The table below collects the calculated bulk modulus, elastic constant C33 and shear modulus of 15 crystals of space group P4/mmm that contain ruthenium, obtained with MACE-MPA-0 in MACE.

| crystal | bulk modulus (GPa) | C33 (GPa) | shear modulus (GPa) |
|---|---|---|---|
| GaCo4Ru3 | 215 | 288.61 | 102 |
| NaRu2BiO6 | 162 | 259.71 | 45 |
| La3Al2RuO9 | 204 | 323.87 | 84 |
| Ba2SrRu3O9 | 162 | 226.78 | 60 |
| Ba2NbRuO6 | 155 | 219.71 | 71 |
| Al4NiPtRu2 | 198 | 319.94 | 96 |
| Ti2RuMo | 170 | 292.17 | 57 |
| TaNbRu2 | 202 | 360.61 | 65 |
| Al2RhRu | 204 | 372.53 | 134 |
| NiRu2Si2Ge | 233 | 331.46 | 62 |
| CaRuSO2 | 83 | 55.01 | 31 |
| MnCo2Ni2Pt2Ru | 210 | 275.70 | 101 |
| Co6PtRuC2 | 236 | 430.75 | 107 |
| HfRu2Ge | 223 | 438.65 | 98 |
| PtRuW6 | 272 | 304.62 | 40 |

In general, a higher elastic constant C33 goes together with a higher bulk modulus, though not in every case. For Al2RhRu, the elastic constant C33 of 372.53 GPa exceeds the 304.62 GPa of PtRuW6, yet its bulk modulus is lower, 204 GPa against 272 GPa, contrary to the trend.